Crystals of space group P3m1 compared by band gaps

Calculated with PW91 in Quantum ESPRESSO, the band gaps of 10 crystals of space group P3m1 are collected in the table below. Relaxation of the crystal structures had been carried out with PBE beforehand. No calculation is behind the mean atomic mass. It is fixed by the formula.

| crystal | band gap (eV) | mean atomic mass (u) |
|---|---|---|
| Si3Ge2C5 | 1.876 | 28.96 |
| MgSiN2 | 1.531 | 20.10 |
| ScInN2 | 1.365 | 46.95 |
| Si3Sn2C5 | 1.087 | 38.17 |
| SiC | 0.656 | 20.05 |
| Si5Ge | 0.582 | 35.51 |
| Si3Pb2C5 | 0.295 | 55.87 |
| SnC | 0.000 | 65.36 |
| SiSnPb4 | 0.000 | 162.60 |
| HfC | 0.000 | 95.25 |

By and large, band gap decreases as mean atomic mass increases across these crystals. Against the tendency, Si3Ge2C5 shows a higher mean atomic mass than SiC (28.96 u vs. 20.05 u), while its band gap is larger (1.876 eV vs. 0.656 eV). With a mean atomic mass of 20.10 u for MgSiN2 and 20.05 u for SiC, the two are close in mean atomic mass. Their band gaps, 1.531 eV and 0.656 eV, are not. Along the series Si3Ge2C5 1.876 eV, Si3Sn2C5 1.087 eV, Si3Pb2C5 0.295 eV, one element moves down its group and the band gap falls at each step. As a rule, PW91 gives band gaps below the measured ones.